For 11 crystals of three elements, shortest interatomic distances were calculated with PBE in the unnamed plane-wave code and are given in the table. The mean atomic mass was not calculated but followed from the formula.

```
crystal	mean atomic mass (u)	shortest distance (Å)
KNbO3 (P4mm)	36	1.83
BaTiO3 (P4mm)	47	1.81
LiTaO3 (R3c)	47	1.92
K2PtC2 (P-3m1)	59	1.27
CuInS2 (chalcopyrite)	61	2.33
CdSnN2 (Pna2_1)	65	2.08
CdGeAs2 (chalcopyrite)	84	2.48
CsGeBr3 (cubic perovskite)	89	2.81
MnTlBr3 (cubic perovskite)	100	2.68
CsSnI3 (cubic perovskite)	126	3.14
CsPbI3 (cubic perovskite)	144	3.20
```

The largest shortest interatomic distance was found for CsPbI3, at 3.20 Å. The smallest shortest interatomic distance was that of K2PtC2, at 1.27 Å. On the whole, a larger shortest interatomic distance went with a higher mean atomic mass in this table. The comparison of KNbO3 with K2PtC2 ran the other way. With 1.83 Å against 1.27 Å, KNbO3 had the larger shortest interatomic distance, yet its mean atomic mass of 36 u was lower than the 59 u of K2PtC2. Crystals that contain caesium, 3 in all, averaged 3.05 Å in shortest interatomic distance, against 2.05 Å for the remaining ones.